Calculated values (PBE, VASP) of the minimum direct gap, formation energy and effective electron mass are tabulated for 12 crystals of space group Pm that contain oxygen.

```
crystal       minimum direct gap (eV)  formation energy (eV/atom)  electron mass (mₑ)
MgGeO2                          1.512                       -1.79               0.709
YAl3O6                          3.680                       -3.02               0.667
La2YScO6                        3.602                       -3.46               0.665
Zn5Ge3O8                        1.683                       -1.23               0.605
HfSi2GeO8                       1.924                       -2.48               0.516
YGaH2O4                         3.267                       -2.03               0.388
Al3GaO6                         3.148                       -2.60               0.332
ScAl2InCd2O8                    1.643                       -2.21               0.301
Zn2Al2GaInO8                    1.820                       -2.07               0.254
SiGeSn2O8                       1.184                       -1.78               0.219
CaZnCd2O4                       0.714                       -1.56               0.180
Mg3Cd5O8                        0.633                       -1.61               0.176
```

Where the minimum direct gap is larger, the formation energy is mostly lower. Against the tendency, the formation energy of Zn5Ge3O8 is higher than that of SiGeSn2O8 (-1.23 eV/atom against -1.78 eV/atom), although Zn5Ge3O8 has the larger minimum direct gap (1.683 eV against 1.184 eV).

The 3 crystals that contain yttrium have a mean minimum direct gap of 3.516 eV, the others one of 1.585 eV. Minimum direct gap: maximum for YAl3O6 (3.680 eV), minimum for Mg3Cd5O8 (0.633 eV).